# Crystals that contain oxygen: minimum direct gaps

For 11 crystals that contain oxygen, the table gives minimum direct gaps as calculated with PBE+D2 in Quantum ESPRESSO 7.5. All structures come from an earlier relaxation with PBE, a different method. The column of mean atomic mass follows from the formula alone.

```
crystal    structure  minimum direct gap (eV)  mean atomic mass (u)
SiO2              Cc                    5.568                    20
TiSi2O6         C222                    4.173                    22
Mg4ZnO5       I4/mmm                    3.437                    24
NaNbO3           R3m                    3.427                    33
ZrTiO4         I-4m2                    2.498                    34
ZrTiO4      P2_12_12                    2.707                    34
GeO2          rutile                    1.185                    35
AlInO3      P6_3/mmc                    2.467                    38
AlGaIn2O6         R3                    2.080                    42
Zn2CdO3           Cm                    0.221                    49
SnO2            Pa-3                    0.628                    50
```

With 5.568 eV, SiO2 has the largest minimum direct gap in the table, while Zn2CdO3 has the smallest, 0.221 eV. The mean atomic mass and the minimum direct gap tend to move in opposite directions: a crystal whose mean atomic mass is higher usually has a smaller minimum direct gap. Compare AlInO3 with GeO2: AlInO3 has the higher mean atomic mass, 38 u against 35 u, and still its minimum direct gap (2.467 eV) is larger than that of GeO2 (1.185 eV).